### Calculated shear modulus and transverse speed of sound for crystals that contain tantalum

This table holds shear modulus and transverse speed of sound for 17 crystals that contain tantalum, each obtained from PET-OMat-S calculations run in UPET 0.3.1.

| crystal | structure | shear modulus (GPa) | transverse speed of sound (km/s) |
|---|---|---|---|
| TaV2C3 | P-62c | 149 | 4.12 |
| HfTa3C4 | C2/m | 187 | 3.67 |
| Ta4Co7Ni | C2/m | 113 | 2.94 |
| TiTaSi2 | Immm | 69 | 2.99 |
| Ta2NbVSi2 | P3m1 | 36 | 1.99 |
| TaWSi2Ge2 | C2 | 96 | 3.05 |
| Ta3NbSi2 | Fmm2 | 109 | 3.04 |
| TaN | wurtzite | 10 | 0.91 |
| TiTaNbMo3 | Cmm2 | 48 | 2.17 |
| Ta2Nb4CN2 | C2 | 102 | 3.15 |
| TaNb5C6 | Amm2 | 85 | 3.17 |
| HfTa3C4 | P4/mmm | 187 | 3.67 |
| TaNb3C4 | C2/m | 162 | 4.18 |
| Ta6C5 | C2/m | 152 | 3.27 |
| TaWSiC | Pmm2 | 95 | 2.79 |
| Li3TaTe2Se2 | Cmm2 | 4 | 1.09 |
| ScTaC2 | R-3m | 172 | 4.42 |

ScTaC2 has the highest transverse speed of sound in the table, 4.42 km/s, and TaN the lowest, 0.91 km/s. Crystals with a higher transverse speed of sound mostly have a higher shear modulus as well. The trend breaks for TaNb5C6 and Ta4Co7Ni. Although the transverse speed of sound of TaNb5C6 is higher, at 3.17 km/s against 2.94 km/s, its shear modulus of 85 GPa is lower than the 113 GPa of Ta4Co7Ni.